### Mean nearest-neighbour distance and surface energy for a set of films that contain silicon

The following values of mean nearest-neighbour distance and surface energy were calculated for 14 films that contain silicon with PET-OMat-S, using UPET.

| crystal | crystal structure | film | mean nearest-neighbour distance (Å) | surface energy (J/m²) |
|---|---|---|---|---|
| Si2CN4(100) | Aea2 | 11.0 Å | 1.488 | 1.21 |
| Si2SnO6(001) | C2/c | 5.1 Å | 1.692 | 1.47 |
| SiO2(100) | P4_2/mnm | 4.2 Å | 1.704 | 0.95 |
| MoSiC2(11-20) | R3m | 9.3 Å | 1.890 | 1.84 |
| SiSnC2(11-20) | P3m1 | 6.7 Å | 1.935 | 1.60 |
| Si2GeC(100) | Pmn2_1 | 5.0 Å | 1.994 | 0.91 |
| CoSi2(311) | fluorite | 8.0 Å | 2.295 | 1.88 |
| NiPtSi2(010) | Pmc2_1 | 17.6 Å | 2.334 | 1.83 |
| TiPdSi2(010) | Pmc2_1 | 14.3 Å | 2.458 | 1.28 |
| TiIrSi2(100) | Pmn2_1 | 5.9 Å | 2.478 | 1.33 |
| WSi2(0001) | P6_222 | 4.4 Å | 2.523 | 1.91 |
| Ta2Si(100) | I4/mcm | 9.2 Å | 2.602 | 2.91 |
| TiSi(010) | Cmmm | 10.5 Å | 2.639 | 1.03 |
| BaSi(001) | Cmcm | 16.4 Å | 2.899 | 0.46 |

In these data, the surface energy gives no clear indication of the mean nearest-neighbour distance. BaSi(001) shows the largest mean nearest-neighbour distance, 2.899 Å, while Si2CN4(100) shows the smallest mean nearest-neighbour distance, 1.488 Å.